Here are 16 point defects in crystals that contain lithium with their defect formation energy and outward shift of the neighbours. None of these numbers were measured. They come from PBE calculations run in GPAW 26.7.0.

```
crystal     crystal structure                                                                                        defect  defect formation energy (eV)  mean outward shift of neighbours (Å)
Li3Be4AgP4               I4mm                                                     P vacancy (site 2 of 3), cell of 23 atoms                           3.3                                  0.01
LiGaS2                    R3m                                                                  Li vacancy, cell of 27 atoms                           3.3                                 -0.16
LiGaAsI                   R3m                                                                  As vacancy, cell of 27 atoms                           2.7                                  0.02
LiYGa4                  P-6m2                                                                   Y vacancy, cell of 35 atoms                           2.6                                 -0.12
LiBe2             cubic Laves                                                                  Li vacancy, cell of 47 atoms                           2.2                                  0.00
LiMgH3                    R3c                                                           Mg-on-Li antisite, cell of 70 atoms                           2.2                                 -0.03
LiInSe2                Pna2_1                                                           Li-on-In antisite, cell of 32 atoms                           1.9                                 -0.05
Li3As                  P6/mmm                                                    Li vacancy (2-fold site), cell of 31 atoms                           1.2                                 -0.04
LiCrAsBr                 P3m1                                                                  Cr vacancy, cell of 35 atoms                           0.9                                  0.02
Li2ZnSi3                 P3m1                                                   Li vacancy (10-fold site), cell of 23 atoms                           0.8                                 -0.04
Li2InPd                 F-43m                                          Li vacancy (next to 4 In and 4 Li), cell of 31 atoms                           0.7                                 -0.14
LiFeP                  P4/nmm                                                           Li-on-Fe antisite, cell of 24 atoms                           0.7                                  0.11
Li                        hcp                                                                  Li vacancy, cell of 47 atoms                           0.6                                 -0.03
LiZn3                P6_3/mmc                                                                  Li vacancy, cell of 23 atoms                           0.4                                 -0.05
LiPt                  WC type                                                                  Li vacancy, cell of 35 atoms                          -0.2                                 -0.04
Li2Zn2AsP                 R3m  Li-on-Zn antisite (10-fold site), +1.2% biaxial strain in the (0001) plane, cell of 24 atoms                          -0.2                                 -0.01
```

The defect formation energy and the outward shift of the neighbours vary here without a clear connection. The Li-on-Fe antisite in LiFeP has the largest outward shift of the neighbours in the table, at 0.11 Å. The Li vacancy in LiGaS2 has the smallest, at -0.16 Å. All defects here carry no charge. Their energies assume that atoms are exchanged with the pure elements.